The following table lists 8 point defects in crystals that contain barium together with their maximum gap near the Fermi level, distance to the site's neighbours and change in volume per atom, values that were obtained from PBEsol calculations carried out in VASP.

| crystal | crystal structure | defect | max. gap near the Fermi level (eV) | mean distance to neighbours (Å) | change in volume (%) |
|---|---|---|---|---|---|
| BaIF | P4/nmm | 12.5% O | 3.68 | 2.634 | 0.05 |
| BaSrTiSnO6 | F-43m | Cs-doped, cell of 40 atoms | 2.96 | 2.979 | 1.24 |
| BaSrI2F2 | P2_1/m | O-doped, cell of 24 atoms | 2.89 | 2.654 | -1.03 |
| BaTiO3 | R3m | In-doped, cell of 35 atoms | 2.42 | 2.142 | 2.13 |
| BaSr2Ti3O9 | P-3m1 | Zr-doped, cell of 30 atoms | 1.92 | 2.061 | 2.93 |
| Ba2SnO4 | I4/mmm | Bi-doped, cell of 35 atoms | 1.81 | 2.195 | 2.44 |
| BaS2 | C2/c | Se-doped, cell of 24 atoms | 1.32 | 2.272 | 0.84 |
| Ba2TiMnO6 | Fm-3m | Na-doped, cell of 40 atoms | 0.81 | 2.754 | -0.82 |

Looking across the table, the change in volume per atom is mostly smaller where the distance to the site's neighbours is larger, even if this does not hold for every pair of crystals. Cs-doped BaSrTiSnO6 runs against this tendency: its distance to the site's neighbours of 2.979 Å is larger than that of BaIF with 12.5% O (2.634 Å), yet its change in volume per atom, 1.24 %, is larger than the 0.05 % found for BaIF with 12.5% O. Within this set, Cs-doped BaSrTiSnO6 has the largest distance to the site's neighbours, at 2.979 Å, whereas Zr-doped BaSr2Ti3O9 has the smallest distance to the site's neighbours, at 2.061 Å.